The following data cover 8 point defects in crystals that contain oxygen. For each crystal they give the distance to the site's neighbours and gap between filled and empty levels, calculated with revPBE in SIESTA 5.4.2.

```
crystal,crystal structure,defect,mean distance to neighbours (Å),gap between filled and empty levels (eV)
ScSbO4,I-4,6.25% F,2.2426,0.73
TiO2,P4_2/mnm,"N-doped, −1.2% biaxial strain in the (001) plane, cell of 24 atoms",1.9922,0.50
Mn3O4,I4_1/amd,"Cd-doped, cell of 28 atoms",2.1912,0.32
MgZnO2,P4/mmm,"Cu-doped, −1.5% biaxial strain in the (001) plane, cell of 32 atoms",2.1531,0.14
BaZr2PbO6,Pmm2,16.7% F,2.2976,0.00
ZrTiPb2O6,P4mm,8.33% Cl,2.5779,0.00
TaNbO5,Pm,"Zr-doped, cell of 28 atoms",2.1043,0.00
MgZn4O5,R3m,8.33% Ga,1.9422,0.00
```

The distance to the site's neighbours varies without a clear dependence on the gap between filled and empty levels.